This page collects calculated ionisation energy, electron affinity and band gap for 10 sheets that contain selenium. The calculations used PBEsol+D3(BJ) in GPAW. We did not relax the structures again here. They had already been relaxed with PBE+D3(BJ).

```
crystal	form	ionisation energy (eV)	electron affinity (eV)	band gap (eV)
BiSbSe3	2 layers	5.23	4.87	0.36
GaSe	2 layers	5.26	3.81	1.44
GeAsSe	3 layers	5.30	3.80	1.50
Bi2TeSe2	2 layers	5.34	4.65	0.69
Sb4Se3S3	2 layers	5.40	5.11	0.29
Bi2Se2S	turned 180°, Se over Bi	5.50	4.92	0.58
Ga2SeS	4 layers	5.50	4.14	1.37
InSe	parallel, Se over Se	5.58	4.42	1.16
GeSnSe4	single layer	5.59	5.38	0.21
GeSn2Se6	2 layers	5.77	5.58	0.18
```

The band gap and the electron affinity tend to move in opposite directions. Bi2Se2S and BiSbSe3 go against this tendency. Bi2Se2S has the larger band gap (0.58 eV against 0.36 eV), but its electron affinity is larger (4.92 eV against 4.87 eV).